## Computed minimum optical phonon frequency and formation energy for crystals of space group P4/nmm

All entries in the table come from MACE-MPA-0 calculations in MACE 0.3.16 and give the minimum optical phonon frequency and formation energy of 16 crystals of space group P4/nmm.

| crystal | min. optical phonon at Γ (cm⁻¹) | formation energy (eV/atom) |
|---|---|---|
| HfGeN2 | −210.77 | −0.80 |
| MoSbN | −149.46 | 0.41 |
| CrSbN | −106.79 | 0.48 |
| LaSbSe2O | −51.81 | −1.76 |
| NaSnP | −46.78 | −0.06 |
| Lu2BiAs | −27.65 | −0.69 |
| MnWAs | 44.10 | 0.07 |
| KLaTiO4 | 53.63 | −3.15 |
| TaMoN | 63.83 | −0.82 |
| TaCrN | 74.69 | −0.81 |
| CeAsO | 75.79 | −2.19 |
| NaCdSi | 82.52 | 0.10 |
| NiRu2 | 97.81 | 0.11 |
| ScInN2 | 103.07 | −0.81 |
| TaSiAs | 104.66 | −0.52 |
| TiVC | 190.97 | −0.61 |

TiVC has the highest minimum optical phonon frequency (190.97 cm⁻¹) and HfGeN2 the lowest minimum optical phonon frequency (−210.77 cm⁻¹). The values of minimum optical phonon frequency scatter without a clear dependence on formation energy. The 3 crystals that contain antimony have a mean minimum optical phonon frequency of −102.69 cm⁻¹, the others one of 46.61 cm⁻¹.

Negative entries in the phonon table denote imaginary frequencies. Such modes indicate that the structure is not stable in this form.